Table of energy above the bulk and mean nearest-neighbour distance for sheets that contain sulfur

PET-OMat-S+D3(BJ) calculations in UPET give the energy above the bulk and mean nearest-neighbour distance shown below for 12 sheets that contain sulfur.

| crystal | form | energy above the bulk (J/m²) | mean nearest-neighbour distance (Å) |
|---|---|---|---|
| GaSb3Te2SeS3 | 2 layers | 0.39 | 2.6696 |
| HfSn3Se4S4 | single layer | 0.33 | 2.6198 |
| Hf2SnSe3S3 | 2 layers | 0.40 | 2.5930 |
| In2S3 | single layer | 0.34 | 2.5840 |
| HfSnSe2S2 | 2 layers | 0.36 | 2.5821 |
| PtSn2Se4S2 | 2 layers | 0.44 | 2.5490 |
| Ga2TeS | 4 layers | 0.31 | 2.4798 |
| GeSeS | single layer | 0.33 | 2.4780 |
| HfTiS4 | single layer | 0.44 | 2.4522 |
| WMoSeS3 | single layer | 0.52 | 2.4228 |
| Ga3SeS2 | 3 layers | 0.28 | 2.3697 |
| GeS2 | single layer | 0.32 | 2.2457 |

Of all entries, WMoSeS3 has the highest energy above the bulk, at 0.52 J/m², and Ga3SeS2 the lowest, at 0.28 J/m². The mean nearest-neighbour distance and the energy above the bulk show no clear relation in this table. For the 3 entries that contain gallium, the mean energy above the bulk comes to 0.33 J/m², compared with 0.39 J/m² for the rest.